**A look at crystals that contain selenium through their density and volume per atom**

For 12 crystals that contain selenium, we calculated the density and volume per atom with PET-MAD-S 1.6+D3(BJ), using UPET 0.3.1. The results are collected in the table that follows. The mean atomic mass was not computed in the calculations but derived from the formula.

```
crystal,structure,density (g/cm³),volume per atom (Å³),mean atomic mass (u)
W2SeS3,Pm,8.09,18.562,90
Bi2TeSeS,R3m,7.41,29.442,131
Bi2Sb2Te3Se3,Pm,6.93,30.715,128
WMo3Se4S4,P3m1,6.61,19.185,76
InSe,Pnnm,6.07,26.522,97
Cd5PbSe3S3,Cm,5.49,27.780,92
Sb4TeSeS2I4,Pm,5.47,32.002,105
AlIn3TeSe3,P3m1,5.20,29.351,92
Ga8Se5S3,P3m1,4.69,23.203,66
MgAlGaSe4,I-4,4.15,24.996,62
Al8Te3Se3S2,Pm,3.51,26.576,56
Al4Se3S,P-6m2,3.25,24.070,47
```

The mean atomic mass and the volume per atom are broadly linked, in that crystals with a higher mean atomic mass mostly show a larger volume per atom. The tendency does not hold everywhere. Compared with Al8Te3Se3S2, W2SeS3 has a higher mean atomic mass (90 u against 56 u) but a smaller volume per atom (18.562 Å³ against 26.576 Å³). Another case of this kind involves Bi2TeSeS and Sb4TeSeS2I4. With a higher mean atomic mass of 131 u against 105 u for Sb4TeSeS2I4, Bi2TeSeS might be expected to follow the tendency, yet its volume per atom of 29.442 Å³ is smaller than the 32.002 Å³ found for Sb4TeSeS2I4. The 5 crystals that contain tellurium have a mean volume per atom of 29.617 Å³, while the rest average 23.474 Å³.